## Films that contain palladium: work function and density of states near the Fermi level

This table covers 7 films that contain palladium. Listed are work function and density of states near the Fermi level, calculated at the PBE level with VASP. All structures had been relaxed with LDA before these calculations.

| crystal | crystal structure | film | work function (eV) | DOS within 0.2 eV of the Fermi level (states/eV per atom) |
|---|---|---|---|---|
| NiPdGe2(010) | Pmc2_1 | 17.8 Å | 4.26 | 0.4 |
| Ag2PdSn(100) | Pmmn | 4.6 Å | 4.29 | 0.5 |
| ZnPd(11-20) | R-3m | 7.1 Å | 4.36 | 0.3 |
| MnPdGe(10-10) | P-62m | 4.0 Å | 4.42 | 0.6 |
| NiPd(11-20) | R-3m | 7.9 Å | 4.67 | 1.6 |
| Ni4PdSi2Ge(100) | – | 9 Å, Pd at the surface | 4.78 | 0.5 |
| Pd2Pt4Ge3(010) | Amm2 | 11.6 Å | 5.01 | 0.3 |

Pd2Pt4Ge3(010) has the largest work function, 5.01 eV, and NiPdGe2(010) the smallest, 4.26 eV. Work function does not follow density of states near the Fermi level in any clear way across this table.